**Calculated formation energy, Fermi velocity and volume per atom of crystals that contain nitrogen**

The table below lists the formation energy, Fermi velocity and volume per atom of 8 crystals that contain nitrogen, all calculated with PBEsol in GPAW 26.7.0.

\begin{tabular}{lrrrr}
\hline
crystal & structure & formation energy (eV/atom) & mean Fermi velocity (×10⁵ m/s) & volume per atom (Å³) \\
\hline
CaN2 & I4/mmm & -0.6229 & 5.65 & 12.389 \\
HfTaCN & P4/mmm & -1.2332 & 9.05 & 11.225 \\
ZrTiCN & R3m & -1.4149 & 6.63 & 10.946 \\
Nb2CN & R-3m & -0.9600 & 7.26 & 10.786 \\
HfWN2 & P-3m1 & -0.9385 & 4.18 & 10.720 \\
TiMoCN & R3m & -0.8452 & 5.31 & 9.807 \\
TiRuCN & P4/mmm & -0.2514 & 3.33 & 9.664 \\
TiMoN2 & R-3m & -1.1240 & 5.50 & 9.559 \\
\hline
\end{tabular}

The Fermi velocity and the volume per atom tend to rise together: a higher Fermi velocity mostly goes with a larger volume per atom. One case running against this is Nb2CN, whose Fermi velocity (7.26 ×10⁵ m/s) exceeds that of CaN2 (5.65 ×10⁵ m/s) while its volume per atom (10.786 Å³) is smaller than that of CaN2 (12.389 Å³). Compare also TiMoN2 with HfWN2. Of the two, TiMoN2 has the higher Fermi velocity, 5.50 ×10⁵ m/s as opposed to 4.18 ×10⁵ m/s, and yet the smaller volume per atom, 9.559 Å³ as opposed to 10.720 Å³. The largest volume per atom in the table belongs to CaN2, at 12.389 Å³, and the smallest to TiMoN2, at 9.559 Å³. The 4 crystals that contain titanium have a mean volume per atom of 9.994 Å³, the others a mean of 11.280 Å³.